This table gives the lattice parameter a, transverse speed of sound and Young's modulus of 6 crystals of space group Fm-3m that contain oxygen. The figures were calculated, using SevenNet-0 within SevenNet.

```
crystal    a (Å)  transverse speed of sound (km/s)  Young's modulus (GPa)
Ca6Ge2SO    9.98                             2.847                   60.1
Ba2ZrTaO6   8.39                             3.180                  188.8
Ba2HfTaO6   8.34                             2.966                  190.3
Ba2TiTaO6   8.19                             3.313                  203.8
K2TaNbO6    8.09                             4.351                  265.8
Ca2MgSO6    7.47                             4.480                  193.2
```

The transverse speed of sound ranges from 2.847 km/s for Ca6Ge2SO up to 4.480 km/s for Ca2MgSO6. There is a tendency, rather than a strict rule, for a larger lattice parameter a to accompany a lower transverse speed of sound. The trend does not hold for Ba2ZrTaO6 and Ba2HfTaO6. Although the lattice parameter a of Ba2ZrTaO6 is larger (8.39 Å against 8.34 Å), its transverse speed of sound of 3.180 km/s is higher than the 2.966 km/s of Ba2HfTaO6. Consider Ba2TiTaO6 3.313 km/s, Ba2ZrTaO6 3.180 km/s, Ba2HfTaO6 2.966 km/s. Here a single element moves down its group, and with each step the transverse speed of sound becomes smaller.